Calculated mean nearest-neighbour distance and surface energy of films with (101) faces that contain oxygen

The table lists mean nearest-neighbour distance and surface energy for 11 films with (101) faces that contain oxygen, calculated with PBEsol in Quantum ESPRESSO 7.5.

| crystal | crystal structure | film | mean nearest-neighbour distance (Å) | surface energy (J/m²) |
|---|---|---|---|---|
| ZrO2(101) | P4_2/nmc | 5.9 Å | 2.0865 | 1.1 |
| PtO(101) | P4_2/mmc | 8.0 Å | 1.9992 | 1.0 |
| Bi2TeO2(101) | I4/mmm | 11.3 Å | 2.4120 | 0.5 |
| NiO(101) | P4_2/mmc | 4.9 Å | 1.7995 | 1.1 |
| Ba3In2O6(101) | I4/mmm | 8.2 Å | 2.2367 | 0.7 |
| Hf2N2O(101) | I4/mmm | 7.4 Å | 1.9985 | 1.1 |
| Bi2SeO2(101) | I4/mmm | 3.7 Å | 2.2824 | 0.4 |
| HfWO4(101) | P4/mmm | 11.5 Å | 2.0625 | 1.0 |
| Bi2SO2(101) | I4/mmm | 10.9 Å | 2.3258 | 0.5 |
| CaWO4(101) | I4_1/a | 14.2 Å | 1.8880 | 0.6 |
| GeO2(101) | rutile | 9.7 Å | 1.8137 | 1.6 |

Across the table, mean nearest-neighbour distances and surface energies mostly move in opposite directions. Not every pair follows the rule. The mean nearest-neighbour distance of ZrO2(101) is larger than that of CaWO4(101), 2.0865 Å against 1.8880 Å, yet its surface energy, 1.1 J/m², is higher than that of CaWO4(101), 0.6 J/m².

At the top in surface energy stands GeO2(101) with 1.6 J/m², at the bottom Bi2SeO2(101) with 0.4 J/m². The 3 crystals that contain bismuth have a mean surface energy of 0.5 J/m², the rest 1.0 J/m².